Calculated band gap and minimum optical phonon frequency of crystals that contain sulfur

The table lists the band gap and minimum optical phonon frequency of 19 crystals that contain sulfur. All values were calculated with PBE in CP2K.

```
crystal     structure  band gap (eV)  min. optical phonon at Γ (cm⁻¹)
Zr2Pb3S7       I4/mmm          0.415                            -99.8
Ge3SnSe2S2       Imm2          0.419                           -127.7
ScCu2PS2       I4/mmm          0.000                             41.5
ReMoS6           P4/m          0.000                             54.9
Pb4Se3S        P4/mmm          0.396                            -40.6
TeS3            Im-3m          0.000                            138.8
Cd2PbSe2S       P-3m1          0.172                             25.8
ZnGeCS           Pmm2          0.359                            128.9
Hf2S         P6_3/mmc          0.000                             79.5
B2TeS2         I4_1md          1.810                             94.0
PtS          P4_2/mmc          0.168                            103.3
GaGeSbS4        I-4m2          0.000                           -128.4
Hg2SeS           P3m1          0.000                             22.6
GeSnTeS           R3m          0.472                             58.5
Hf2SN2          P-3m1          0.914                            119.2
Ge2TeS             Pm          0.176                             54.4
GeSb2S4         I-4m2          0.000                           -178.9
CrAgS2            R3m          0.826                             30.7
NbAg3S4         P-43m          1.647                             46.0
```

Of all the crystals, TeS3 has the highest minimum optical phonon frequency. It is 138.8 cm⁻¹. At the other end stands GeSb2S4, with -178.9 cm⁻¹. Sort the crystals by band gap. The minimum optical phonon frequency then rises and falls without a clear trend. Look at the signs in the table. A negative frequency here is really an imaginary one. An imaginary frequency means that the structure is not stable in this form.